Calculated maximum gap near the Fermi level and defect formation energy for point defects in crystals that contain germanium

The table lists maximum gap near the Fermi level and defect formation energy for 15 point defects in crystals that contain germanium, all calculated with PBEsol in GPAW 26.7.0.

| crystal | crystal structure | defect | max. gap near the Fermi level (eV) | defect formation energy (eV) |
|---|---|---|---|---|
| Mg2SiGeO6 | R3 | O vacancy (site 2 of 2), cell of 39 atoms | 2.87 | 5.9 |
| SiGeO4 | Cmmm | O vacancy (next to 2 Ge and 1 Si), −1.5% biaxial strain in the (001) plane, cell of 23 atoms | 2.11 | 4.9 |
| GeO2 | P3_221 | O interstitial, cell of 28 atoms | 2.26 | 4.2 |
| SiGe2SnO8 | C2/m | O interstitial, cell of 37 atoms | 2.08 | 2.6 |
| HfZn2GeO6 | R3 | Ge-on-Zn antisite (site 1 of 2), cell of 40 atoms | 1.85 | 2.1 |
| Si3GeSn2N8 | Pm | Ge-on-Si antisite (site 2 of 3), cell of 28 atoms | 1.83 | 2.1 |
| MnGeO3 | R-3 | H interstitial, cell of 41 atoms | 0.22 | 1.9 |
| GeTe | R3m | Ge-on-Te antisite, +1% biaxial strain in the (0001) plane, cell of 32 atoms | 0.29 | 1.6 |
| CsRbGe2Br6 | Pm | Ge vacancy (site 2 of 2), cell of 29 atoms | 1.65 | 1.6 |
| Ge2TeS | Cm | Te-on-S antisite (site 1 of 2), cell of 32 atoms | 0.30 | 0.6 |
| GeSn3O8 | P2/m | Ge-on-Sn antisite (site 1 of 2), cell of 24 atoms | 0.57 | 0.4 |
| Si9Ge | R3m | Ge-on-Si antisite (site 3 of 9), cell of 30 atoms | 0.42 | 0.1 |
| Si14GeSn | P-42m | Ge-on-Si antisite (site 4 of 5), cell of 32 atoms | 0.21 | 0.0 |
| Si5Ge7Sn2 | Imm2 | Si-on-Sn antisite, cell of 28 atoms | 0.26 | −0.1 |
| CsGeIBr2 | Amm2 | Br-on-I antisite, cell of 30 atoms | 0.45 | −0.4 |

Range of defect formation energy: from −0.4 eV for the Br-on-I antisite in CsGeIBr2 up to 5.9 eV for the O vacancy in Mg2SiGeO6. As a rule, though with exceptions, the defect formation energy is higher in crystals whose maximum gap near the Fermi level is larger. Compared with the H interstitial in MnGeO3, the Br-on-I antisite in CsGeIBr2 has a larger maximum gap near the Fermi level, 0.45 eV against 0.22 eV, and nevertheless a lower defect formation energy, −0.4 eV against 1.9 eV. A further pair goes against the trend as well. Compared with the Ge-on-Te antisite in GeTe, the Ge-on-Sn antisite in GeSn3O8 has the larger maximum gap near the Fermi level, 0.57 eV against 0.29 eV, but its defect formation energy, at 0.4 eV, is lower than the 1.6 eV of the Ge-on-Te antisite in GeTe.

The defects are neutral, and their energies are for atoms exchanged with the pure elements.